### Ionisation energy, band gap and electron affinity of films with (010) faces

Here are 6 films with (010) faces. The ionisation energy, band gap and electron affinity in each row come from PW91 calculations run in PySCF. All structures were first relaxed with PBEsol. The calculations here then started from them.

\begin{tabular}{lrrrrr}
\hline
crystal & crystal structure & film & ionisation energy (eV) & band gap (eV) & electron affinity (eV) \\
\hline
TiGeO4(010) & Cmmm & 9.6 Å & 7.49 & 0.694 & 6.80 \\
Al3AsP2(010) & Imm2 & 17.6 Å & 5.54 & 1.004 & 4.54 \\
Al6Sb3As2P(010) & Cm & 18.7 Å & 4.76 & 0.484 & 4.27 \\
AlIn2SbP2(010) & Imm2 & 4.2 Å & 4.62 & 0.921 & 3.70 \\
GeSnTeSe(010) & R3m & 6.3 Å & 4.60 & 0.345 & 4.26 \\
InTe(010) & C2/m & 8.8 Å & 4.58 & 0.514 & 4.07 \\
\hline
\end{tabular}

Crystals with a higher ionisation energy mostly have a larger electron affinity too. AlIn2SbP2(010) and GeSnTeSe(010) go against this. AlIn2SbP2(010) has the higher ionisation energy, 4.62 eV to 4.60 eV, while its electron affinity of 3.70 eV is smaller than the 4.26 eV of GeSnTeSe(010). The ionisation energy ranges from 4.58 eV for InTe(010) up to 7.49 eV for TiGeO4(010).